# Computed defect formation energy and outward shift of the neighbours for gallium vacancies

The table lists defect formation energy and outward shift of the neighbours for 7 gallium vacancies. All values were calculated with PBEsol in VASP 6.6.1.

```json
[
  {"crystal": "AlGa3P4", "crystal structure": "Pmm2", "defect": "Ga vacancy (site 2 of 2), cell of 31 atoms", "defect formation energy (eV)": 4.5, "mean outward shift of neighbours (Å)": -0.145},
  {"crystal": "GaSb", "crystal structure": "zinc blende", "defect": "Ga vacancy, cell of 31 atoms", "defect formation energy (eV)": 1.8, "mean outward shift of neighbours (Å)": -0.390},
  {"crystal": "GaRu", "crystal structure": "P4/mmm", "defect": "Ga vacancy, −1.5% biaxial strain in the (001) plane, cell of 31 atoms", "defect formation energy (eV)": 3.2, "mean outward shift of neighbours (Å)": -0.008},
  {"crystal": "Ga2CdO4", "crystal structure": "spinel", "defect": "Ga vacancy, cell of 27 atoms", "defect formation energy (eV)": 9.1, "mean outward shift of neighbours (Å)": 0.242},
  {"crystal": "Al5GaN6", "crystal structure": "P3m1", "defect": "Ga vacancy, cell of 47 atoms", "defect formation energy (eV)": 7.6, "mean outward shift of neighbours (Å)": 0.183},
  {"crystal": "GaAlP2", "crystal structure": "P-4m2", "defect": "Ga vacancy, cell of 31 atoms", "defect formation energy (eV)": 4.7, "mean outward shift of neighbours (Å)": -0.114},
  {"crystal": "Ga2AsP", "crystal structure": "P3m1", "defect": "Ga vacancy (site 5 of 6), cell of 35 atoms", "defect formation energy (eV)": 4.2, "mean outward shift of neighbours (Å)": -0.172}
]
```

- The outward shift of the neighbours is largest for the Ga vacancy in Ga2CdO4 (0.242 Å) and smallest for the Ga vacancy in GaSb (-0.390 Å).
- Most pairs of crystals follow one pattern. The one with the larger outward shift of the neighbours also has the higher defect formation energy.
- This does not hold for the Ga vacancy in GaRu and the Ga vacancy in AlGa3P4. The Ga vacancy in GaRu has the larger outward shift of the neighbours of the two, -0.008 Å against -0.145 Å. Its defect formation energy of 3.2 eV is lower than the 4.5 eV of the Ga vacancy in AlGa3P4.

All defects here are neutral. The energies refer to exchange of atoms with the pure elements.